Crystals that contain thallium: maximum zone-centre phonon frequency without LO shift, band gap, elastic constant C13 and transverse speed of sound

The 17 crystals that contain thallium in the table are listed with their maximum zone-centre phonon frequency without LO shift, band gap, elastic constant C13 and transverse speed of sound. These were obtained from calculations with PBE in VASP.

| crystal | structure | max. phonon at Γ, no LO shift (cm⁻¹) | band gap (eV) | C13 (GPa) | transverse speed of sound (km/s) |
|---|---|---|---|---|---|
| NaTl2 | P6/mmm | 106.0 | 0.00 | 12.85 | 0.73 |
| TlBi2 | P6/mmm | 71.3 | 0.00 | 17.59 | 1.11 |
| TlSbTe2 | R-3m | 129.5 | 0.17 | 20.72 | 1.62 |
| Tl2Te5 | I4/m | 143.0 | 0.22 | 5.53 | 0.93 |
| Ga2TlP3 | I-4m2 | 336.0 | 0.33 | 46.41 | 2.75 |
| LuTlTe2 | R-3m | 133.0 | 0.65 | 21.18 | 1.59 |
| TiTl2As2S6 | P-3 | 353.2 | 0.86 | 12.83 | 1.72 |
| Tl2SnAs2S6 | P-3 | 378.6 | 0.98 | 10.02 | 1.55 |
| Al2TlP3 | I-4m2 | 411.3 | 1.04 | 52.12 | 3.00 |
| HfTl2As2S6 | P-3 | 360.6 | 1.64 | 14.08 | 1.61 |
| Tl3Br2Cl | P-6m2 | 131.9 | 2.13 | 13.70 | 0.95 |
| LiTlF4 | R-3m | 458.8 | 2.46 | 41.42 | 1.61 |
| KTlI2 | P4/mmm | 92.8 | 2.60 | 5.87 | 1.08 |
| CsTlI2 | P4/mmm | 70.9 | 2.74 | 6.01 | 0.92 |
| CsTlI2 | P-3m1 | 63.9 | 2.87 | 8.09 | 0.97 |
| CsTlBr2 | P-3m1 | 87.1 | 3.14 | 9.45 | 1.08 |
| CsTlCl2 | P-3m1 | 139.8 | 3.54 | 10.62 | 1.18 |

The highest transverse speed of sound belongs to Al2TlP3 (3.00 km/s), the lowest transverse speed of sound to NaTl2 (0.73 km/s). In most cases, a crystal whose elastic constant C13 is higher also has a higher transverse speed of sound.

An exception: NaTl2, with a higher elastic constant C13 than KTlI2 (12.85 GPa against 5.87 GPa), has a transverse speed of sound of 0.73 km/s, which is lower than the 1.08 km/s of KTlI2. Likewise, TlBi2 has a higher elastic constant C13 than TiTl2As2S6 (17.59 GPa vs. 12.83 GPa) and nevertheless a lower transverse speed of sound (1.11 km/s vs. 1.72 km/s). Along CsTlCl2 1.18 km/s, CsTlBr2 1.08 km/s, CsTlI2 (P-3m1) 0.97 km/s, the transverse speed of sound drops at each step as one element is replaced by the next in its group. Compare NaTl2 and TiTl2As2S6: elastic constant C13 12.85 GPa and 12.83 GPa, transverse speed of sound 0.73 km/s and 1.72 km/s. The first pair is close, the second is not.